For 10 crystals that contain sulfur, the volume per atom, formation energy, elastic constant C33 and elastic constant C11 were calculated with SevenNet-0 in SevenNet 0.13.0. The values are given below.

```
crystal            volume per atom (Å³)  formation energy (eV/atom)  C33 (GPa)  C11 (GPa)
Hf2SN2 (P-3m1)                    14.34                       -1.81        227      255.8
HfTiSO (P3m1)                     13.75                       -1.73        277      157.7
Ti3Pb2S2 (R-3m)                   20.47                       -0.67        148      101.1
Ge2SeS (R-3m)                     21.70                       -0.17         76      100.8
MgZnCd2S4 (R3m)                   23.84                       -0.86         98       86.3
MgZnSeS (P3m1)                    23.34                       -1.03         89       83.9
Mg3Se2S (I-4m2)                   25.66                       -1.30         66       77.3
Pb7Se3S4 (R-3m)                   28.37                       -0.55         62       73.3
Mg4TeSeS2 (R3m)                   26.69                       -1.21         82       72.2
ZnAg2SiS4 (I-42m)                 21.35                       -0.47         73       61.8
```

The highest elastic constant C11 in the table is found for Hf2SN2 (255.8 GPa), the lowest for ZnAg2SiS4 (61.8 GPa). As a rule, the elastic constant C33 rises with the elastic constant C11 in this table.

Ge2SeS and MgZnSeS run against this. Ge2SeS has the higher elastic constant C11 (100.8 GPa against 83.9 GPa), but its elastic constant C33, 76 GPa, is lower than the 89 GPa of MgZnSeS. The tendency is also not followed by Mg3Se2S when compared with Mg4TeSeS2. Although a higher elastic constant C11 is recorded for Mg3Se2S (77.3 GPa, against 72.2 GPa for Mg4TeSeS2), its elastic constant C33 of 66 GPa is lower than that of Mg4TeSeS2, which is 82 GPa. The 5 crystals that contain selenium have a mean elastic constant C11 of 81.5 GPa, the others one of 132.5 GPa.